The table below lists the formation energies of 18 crystals of space group Pmn2_1, calculated with PBEsol in Quantum ESPRESSO 7.5. Mean atomic masses are included for reference. They follow from the formula and are not outputs of the calculations.

```
crystal     formation energy (eV/atom)  mean atomic mass (u)
TiSnO4                          -2.418                  38.4
NbMoO4                          -2.286                  42.1
NbRuO4                          -1.932                  43.0
TiWO5                           -2.521                  44.5
NbSO                            -1.685                  47.0
ZrWO5                           -2.640                  50.7
TaSbO4                          -2.095                  61.1
HfWO5                           -2.671                  63.2
Ga3As2P                         -0.336                  65.0
Ag3AsS4                         -0.085                  65.8
Ti2NiPtSi2                      -0.987                  67.6
V2CoRhGe2                       -0.386                  68.2
Ru2AsP                          -0.434                  77.0
Pd2SiGe                         -0.562                  78.4
Ga2InSbAsP                      -0.188                  80.3
FeSbAs                          -0.169                  84.2
Pb2SeS                          -0.542                 131.4
PtRu                             0.040                 148.1
```

A higher mean atomic mass mostly goes together with a higher formation energy in this table. Not every pair follows the trend, however. Pb2SeS has a higher mean atomic mass than Ag3AsS4, with 131.4 u compared with 65.8 u, but its formation energy of -0.542 eV/atom is lower than the -0.085 eV/atom of Ag3AsS4. The formation energy decreases monotonically in the series TiWO5 -2.521 eV/atom, ZrWO5 -2.640 eV/atom, HfWO5 -2.671 eV/atom, where only one element varies, down a group of the periodic table. For the 8 crystals that contain oxygen, the formation energy averages -2.281 eV/atom. The corresponding figure for the other crystals is -0.365 eV/atom. At the two ends of the range in formation energy are HfWO5, with -2.671 eV/atom, and PtRu, with 0.040 eV/atom.